## Calculated density of states near the Fermi level and maximum atomic spin moment of point defects in crystals that contain oxygen

For 6 point defects in crystals that contain oxygen, the density of states near the Fermi level and maximum atomic spin moment were calculated with r2SCAN in the unnamed code, and the results are collected in the following table. Relaxation of the crystal structures had been carried out with LDA before the present calculations were made.

```
crystal    crystal structure                            defect  DOS within 0.4 eV of the Fermi level (states/eV per atom)  max. spin moment of an atom (μB)
CoO                     R-3m  O interstitial, cell of 29 atoms                                                      0.454                              2.40
Nb2VWO8                 P2/m         F-doped, cell of 24 atoms                                                      0.362                              1.15
TiVO4                   Cmmm  B interstitial, cell of 25 atoms                                                      0.269                              1.22
CrPdO2                  C2/m  B interstitial, cell of 33 atoms                                                      0.251                              2.24
BaSrNb2O6              Fm-3m        Fe-doped, cell of 30 atoms                                                      0.221                              3.59
Zn3CuO4                 C2/m                          8.33% Fe                                                      0.137                              3.74
```

Crystals with a higher density of states near the Fermi level tend to have a smaller maximum atomic spin moment. Comparison of the O interstitial in CoO with the B interstitial in TiVO4 shows a departure from this pattern. The density of states near the Fermi level of the O interstitial in CoO is higher (0.454 states/eV per atom compared with 0.269 states/eV per atom), whereas its maximum atomic spin moment is larger (2.40 μB compared with 1.22 μB).